# Calculated maximum atomic spin moment and maximum gap near the Fermi level across point defects in crystals that contain selenium

We computed maximum atomic spin moment and maximum gap near the Fermi level with HSEsol in VASP 6.6.1 for 8 point defects in crystals that contain selenium, and the table gives the results. The geometries come from an earlier relaxation with PBEsol.

```
crystal	crystal structure	defect	max. spin moment of an atom (μB)	max. gap near the Fermi level (eV)
MoSe2	–	P-doped, sheet, cell of 36 atoms	0.2	1.6
W2Se3S	–	25% As, sheet	0.2	1.5
Al6Te2Se3S	–	As-doped, sheet, cell of 36 atoms	0.3	1.4
BeSe	zinc blende	H interstitial, cell of 55 atoms	0.2	1.3
Sn2SeS3	Imm2	Fe-doped, cell of 24 atoms	2.4	0.9
Sb2Te2Se	–	Sb vacancy, sheet, cell of 34 atoms	0.2	0.9
BiSbSe3	–	P-doped, sheet, cell of 35 atoms	0.1	0.8
Sn3Pb5Se8	P2/m	Se-on-Pb antisite (site 3 of 3), cell of 32 atoms	0.6	0.3
```

There is no obvious pattern linking the maximum atomic spin moment to the maximum gap near the Fermi level in these results. Of all entries, P-doped MoSe2 has the largest maximum gap near the Fermi level, at 1.6 eV, and the Se-on-Pb antisite in Sn3Pb5Se8 the smallest, at 0.3 eV.